Calculations with LAK, run in VASP 6.6.1, supplied the band gaps of the 15 crystals of space group R-3m that contain sulfur collected in the table below. The structures themselves were not optimized in this step but had already been relaxed with PBEsol. The mean atomic mass shown alongside follows from the formula alone and is not a calculated result.

```
crystal     mean atomic mass (u)  band gap (eV)
CdPb3S4                    107.8          1.238
Cd5TeS4                     81.8          0.000
Cd2SeS                      84.0          0.584
Pd3Bi2S2                   114.5          0.000
Pb5TeSe2S2                 138.6          0.875
LiSbS2                      48.2          1.473
Ni3Sn2S2                    68.2          0.000
Mg5TeS4                     37.7          0.640
NaBiS2                      74.0          2.230
Co3Sn2S2                    68.3          0.000
Ga2TeS                      74.8          0.000
Hg2TeS                     140.2          0.000
NaTiS2                      33.7          0.000
Pb7Se3S4                   129.7          0.909
Mg2ZnCdS4                   44.3          2.224
```

No consistent relation between the band gap and the mean atomic mass emerges from these values.